## Worked example: degree of spin polarisation near the Fermi level, maximum atomic spin moment and density of states near the Fermi level of crystals that contain rhodium

This exercise uses 11 crystals that contain rhodium. Their degree of spin polarisation near the Fermi level, maximum atomic spin moment and density of states near the Fermi level come from calculations with r2SCAN in VASP. Structure relaxation was done earlier, with PBEsol.

| crystal | structure | degree of spin polarisation (%) | max. spin moment of an atom (μB) | DOS within 0.2 eV of the Fermi level (states/eV per atom) |
|---|---|---|---|---|
| Co3Rh2 | Fmmm | 51.6 | 2.1 | 1.11 |
| CoRh | Pm | 39.5 | 2.1 | 1.07 |
| NiRh | R-3m | 39.2 | 1.0 | 1.01 |
| Co7Rh | Fmmm | 69.0 | 1.9 | 0.77 |
| FeRh | CsCl type | 80.3 | 3.4 | 0.77 |
| Fe2CoRh | Cmmm | 60.8 | 3.2 | 0.65 |
| CoRh | CsCl type | 75.4 | 2.2 | 0.65 |
| Al2Co3Rh3 | P-6m2 | 46.7 | 2.0 | 0.65 |
| GdRh2 | cubic Laves | 6.0 | 6.9 | 0.51 |
| GdRh3B | Pm-3m | 14.6 | 6.8 | 0.48 |
| MnRh2Sn | Heusler | 57.0 | 4.0 | 0.30 |

Of all the crystals, Co3Rh2 has the highest density of states near the Fermi level. It is 1.11 states/eV per atom. At the other end stands MnRh2Sn, with 0.30 states/eV per atom. Sort the crystals by maximum atomic spin moment. The density of states near the Fermi level then mostly falls. So a larger maximum atomic spin moment tends to mean a lower density of states near the Fermi level.

Not every pair follows the trend. Take Co3Rh2 and Co7Rh, with a maximum atomic spin moment of 2.1 μB and 1.9 μB. The density of states near the Fermi level values are 1.11 states/eV per atom and 0.77 states/eV per atom. So the density of states near the Fermi level of Co3Rh2 is higher, against the trend. FeRh and Al2Co3Rh3 give a second exception. FeRh has the larger maximum atomic spin moment, 3.4 μB against 2.0 μB. Yet its density of states near the Fermi level is higher, at 0.77 states/eV per atom against 0.65 states/eV per atom for Al2Co3Rh3.